For 9 crystals that contain oxygen I calculated the band gaps with LAK, using VASP, and the following table sets out the results. These values rest on structures that had already been relaxed, using r2SCAN rather than the present method. The mean atomic mass is taken from the formula, so it is not a calculated result like the rest of the table.

| crystal | structure | mean atomic mass (u) | band gap (eV) |
|---|---|---|---|
| Sr2TaBiO6 | P2_1/c | 66.12 | 0.000 |
| SnBiO4 | I-4m2 | 65.28 | 0.000 |
| Ga4TeSeO4 | Cmmm | 54.95 | 0.000 |
| VWO5 | Pmn2_1 | 44.97 | 0.345 |
| LaYSc2O6 | P-3m1 | 41.37 | 3.769 |
| SiGeSn2O8 | Imm2 | 38.84 | 2.794 |
| Zr3SiO8 | Pmmm | 35.81 | 2.061 |
| TiO2 | rutile | 26.62 | 2.336 |
| Al2O3 | C2/m | 20.39 | 5.867 |

Where the mean atomic mass is higher, the band gap is mostly smaller. Not every pair fits. For LaYSc2O6 and Zr3SiO8 the mean atomic mass is 41.37 u and 35.81 u, the band gap 3.769 eV and 2.061 eV, so LaYSc2O6 has the larger band gap in spite of its higher mean atomic mass.